**Computed ionisation energy, electron affinity and mean nearest-neighbour distance for a set of films with (010) faces that contain oxygen**

For 14 films with (010) faces that contain oxygen, the ionisation energy, electron affinity and mean nearest-neighbour distance were calculated with PBEsol, using GPAW 26.7.0. The table collects the results.

| crystal | crystal structure | film | ionisation energy (eV) | electron affinity (eV) | mean nearest-neighbour distance (Å) |
|---|---|---|---|---|---|
| NaNO2(010) | Imm2 | 5.4 Å | 6.3 | 3.71 | 1.52 |
| CdGeSnO4(010) | – | 10 Å, Ge at the surface | 6.0 | 4.57 | 2.07 |
| HfSnO4(010) | P2_1/c | 4.8 Å | 7.8 | 5.41 | 1.98 |
| La2MgTiO6(010) | P2_1/c | 5.6 Å | 5.3 | 1.95 | 1.99 |
| TiO2(010) | Pbca | 9.2 Å | 7.9 | 5.31 | 1.85 |
| Ge2PNO(010) | Cc | 9.3 Å | 5.7 | 4.48 | 1.90 |
| MgZnO2(010) | Pmc2_1 | 16.8 Å | 5.2 | 3.55 | 1.94 |
| Ta2O5(010) | Pmmn | 13.0 Å | 5.6 | 4.73 | 1.92 |
| TiSiO4(010) | Cmmm | 12.6 Å | 7.7 | 6.61 | 1.81 |
| HfTiO4(010) | P2_12_12 | 7.6 Å | 6.5 | 3.89 | 1.91 |
| TiSiN2O(010) | Cc | 5.8 Å | 5.3 | 3.33 | 1.69 |
| TaAlO4(010) | C2/c | 10.0 Å | 7.0 | 3.86 | 1.85 |
| ZrO2(010) | P2_1/c | 5.2 Å | 3.8 | 1.56 | 1.97 |
| NbVO5(010) | Cm | 3.7 Å | 6.9 | 4.63 | 1.73 |

TiSiO4(010) has the largest electron affinity in the table, 6.61 eV, and ZrO2(010) has the smallest, at 1.56 eV. There is a tendency for the ionisation energy to be higher in crystals whose electron affinity is larger. Ta2O5(010) and TaAlO4(010) go against the tendency. With 4.73 eV against 3.86 eV, the electron affinity of Ta2O5(010) is larger, while its ionisation energy, 5.6 eV, is lower than that of TaAlO4(010), 7.0 eV.